## Crystals of space group P-4m2 compared by shear modulus and longitudinal speed of sound

The shear modulus and longitudinal speed of sound shown here were calculated for 19 crystals of space group P-4m2 with SevenNet at the SevenNet-0 level.

\begin{tabular}{lrr}
\hline
crystal & shear modulus (GPa) & longitudinal speed of sound (km/s) \\
\hline
Cd2TeSe & 10 & 3.02 \\
ZnGeAs2 & 18 & 4.03 \\
MgCdS2 & 18 & 4.81 \\
Mg2SeS & 19 & 5.29 \\
Ga2SbP & 20 & 4.03 \\
ZnCuO2 & 22 & 5.48 \\
Al2SbP & 25 & 5.39 \\
MgZnCd2O4 & 29 & 5.20 \\
Zn2SO & 31 & 5.17 \\
GaBP2 & 33 & 6.13 \\
TaCo3Ru3Mo & 33 & 4.72 \\
Al2AsP & 36 & 6.60 \\
Nb5VNi2 & 40 & 5.34 \\
WSiC2 & 45 & 5.92 \\
ZrNbO4 & 46 & 5.75 \\
MnFeCo3Ni3 & 48 & 4.65 \\
VCr5Si2 & 56 & 6.70 \\
InBN2 & 58 & 6.35 \\
B2AsP & 60 & 7.38 \\
\hline
\end{tabular}

In general, the longitudinal speed of sound increases with the shear modulus, though not in every case. MnFeCo3Ni3 and ZnCuO2 go against this. MnFeCo3Ni3 has the higher shear modulus (48 GPa against 22 GPa), yet its longitudinal speed of sound, 4.65 km/s, is lower than that of ZnCuO2, 5.48 km/s. The tendency likewise fails for TaCo3Ru3Mo and Mg2SeS. With 33 GPa against 19 GPa, TaCo3Ru3Mo has the higher shear modulus, while its longitudinal speed of sound (4.72 km/s) is lower than that of Mg2SeS (5.29 km/s). The mean shear modulus is 50 GPa among the 3 crystals that contain boron and 31 GPa among the others.